The distance to the site's neighbours and substitution energy of nitrogen-doped crystals that contain sulfur

The table below holds the distance to the site's neighbours and substitution energy of 6 nitrogen-doped crystals that contain sulfur, obtained from r2SCAN+D3(BJ)-ATM calculations performed in the unnamed code.

| crystal | crystal structure | defect | mean distance to neighbours (Å) | substitution energy (eV) |
|---|---|---|---|---|
| CuAsS | Pnma | N-doped, cell of 24 atoms | 1.922 | 1.991 |
| NbS2 | CdI2 type | N-doped, cell of 27 atoms | 2.000 | 0.828 |
| W2SeS3 | P3m1 | N-doped, cell of 24 atoms | 2.009 | 1.688 |
| PdS | P4_2/m | N-doped, cell of 32 atoms | 2.075 | 3.599 |
| In4SeS3 | Pm | N-doped, cell of 32 atoms | 2.124 | 3.123 |
| Nb3S4 | P6_3/m | N-doped, cell of 28 atoms | 2.368 | 1.517 |

Knowing the substitution energy of a crystal in this table says little about its distance to the site's neighbours. The largest distance to the site's neighbours belongs to N-doped Nb3S4 (2.368 Å), the smallest to N-doped CuAsS (1.922 Å).

The defects considered carry no charge. Their energies are given for atoms exchanged with the pure elements.